### Crystals that contain nitrogen: maximum atomic spin moments

We report the maximum atomic spin moments of 17 crystals that contain nitrogen, calculated at the LDA level with VASP. The structures used here come from relaxations with PBE. The formula alone determines the mean atomic mass listed in the table.

```
crystal      structure  max. spin moment of an atom (μB)  mean atomic mass (u)
Sc2Mn2N3Cl3      P-6m2                              3.68                  34.8
Sc2Ni2N3Cl3      P-6m2                              0.81                  35.6
VMoN2           P4/mmm                              0.00                  43.7
VRuN2           P4/mmm                              0.42                  45.0
RbMnCuN2         P-4m2                              2.65                  46.4
Fe8CN            Fm-3m                              2.97                  47.3
HfTi2VN4          P2/m                              0.00                  47.6
Fe2Co2N         P4/mmm                              2.15                  48.7
ZrTi2TaVN5        Imm2                              0.09                  48.9
Nb4VN5          I4/mmm                              0.93                  49.3
Ni8CN            Fm-3m                              0.62                  49.6
ScV2IN2          P-6m2                              0.00                  50.3
GaFe2NiN        P4/mmm                              1.51                  50.8
GaFeNi2N        P4/mmm                              1.77                  51.4
Ga2FeNi5N2      I4/mmm                              1.83                  51.7
NbCr2RuN2         P4mm                              0.00                  54.3
VWN2            P4/mmm                              0.25                  65.7
```

No clear relation between maximum atomic spin moment and mean atomic mass is apparent in this table. On average, maximum atomic spin moment is 0.24 μB for the 7 crystals that contain vanadium and 1.80 μB for the rest.